Calculated band gaps across crystals that contain silver

Calculations with RPBE in Quantum ESPRESSO 7.5 supply the band gaps of the 15 crystals that contain silver gathered in the following table. Before these calculations, the structures were relaxed with another method, PBEsol. Unlike the other columns, the mean atomic mass comes from the formula, not from the calculations.

```
crystal	band gap (eV)	mean atomic mass (u)
Ta2Ag (CdI2 type)	0.00	156.6
Ba2Ag2SeC (P-6m2)	0.00	96.9
AgSe (rock salt)	0.00	93.4
Ag2HgGeS4 (I-4)	0.51	77.2
In2AgAuO4 (P-6m2)	0.00	74.8
NiCu2Ag (P4mm)	0.00	73.4
AgS (I4_1/acd)	0.00	70.0
Y2AgAuO4 (P-6m2)	2.53	68.3
AgO (I4_1/a)	0.15	61.9
Ti4Cu3Ag (Amm2)	0.00	61.2
ZnAg2GeS4 (I-4)	1.03	60.2
Rb2AgSbO4 (P2_1/m)	1.30	58.1
Sc2AgAuO4 (P-6m2)	1.66	57.3
LiTa2AgO6 (R3)	2.31	57.3
Rb2AgAsO4 (P2_1/m)	1.74	52.2
```

Averaged over the 7 crystals that contain oxygen, the band gap comes to 1.38 eV, while the others average 0.19 eV. Where the band gap is larger, the mean atomic mass is usually lower. For Ag2HgGeS4, the band gap of 0.51 eV exceeds the 0.00 eV of Ti4Cu3Ag, yet its mean atomic mass is higher, 77.2 u against 61.2 u, contrary to the trend.

As a rule, RPBE gives band gaps that are smaller than measured ones.